Calculations with PBE in VASP were carried out for 7 crystals that contain gold, and the resulting volume per atom and formation energy are tabulated below.

| crystal | volume per atom (Å³) | formation energy (eV/atom) |
|---|---|---|
| LuAuGe (P6_3mc) | 20.468 | -0.75 |
| Zn2Au3 (R-3m) | 16.904 | -0.06 |
| Au5Pb2O6 (P-31m) | 16.159 | -0.30 |
| AuIrGe2 (Pmn2_1) | 17.322 | -0.09 |
| CoAuGe2 (Pmn2_1) | 15.999 | 0.01 |
| Ga2Au2Te3Se (Fmm2) | 43.448 | -0.03 |
| In2Au3Sn3 (Pm) | 24.989 | -0.10 |

The largest volume per atom in the table is found for Ga2Au2Te3Se, at 43.448 Å³, and the smallest volume per atom for CoAuGe2, at 15.999 Å³. If the crystals are sorted by volume per atom, the values of formation energy show no recognisable trend. With volume per atom values of 16.159 Å³ and 15.999 Å³, Au5Pb2O6 and CoAuGe2 are nearly matched, but the formation energy of Au5Pb2O6 (-0.30 eV/atom) differs clearly from that of CoAuGe2 (0.01 eV/atom).